For 7 crystals of space group P-4m2 we have calculated the density and mean nearest-neighbour distance with SOGGA, and the runs were done in VASP 6.6.1. The results are tabulated below. The mean atomic mass given in the table is simply taken from the formula of each crystal.

\begin{tabular}{lrrr}
\hline
crystal & density (g/cm³) & mean atomic mass (u) & mean nearest-neighbour distance (Å) \\
\hline
MgHgTe2 & 5.931 & 120.0 & 2.787 \\
GaInSb2 & 5.699 & 107.0 & 2.696 \\
In3AgSb2Se2 & 5.805 & 106.7 & 2.687 \\
In3AgAs2Se2 & 5.738 & 95.0 & 2.607 \\
Nb5VNi2 & 8.630 & 79.1 & 2.533 \\
NbV5Ni2 & 7.527 & 58.1 & 2.391 \\
MgBeSe2 & 3.771 & 47.8 & 2.333 \\
\hline
\end{tabular}

Of the crystals listed, MgHgTe2 has the largest mean nearest-neighbour distance, at 2.787 Å, whilst MgBeSe2 has the smallest, at 2.333 Å. The ranking by mean nearest-neighbour distance and the ranking by mean atomic mass are identical for every crystal in the table.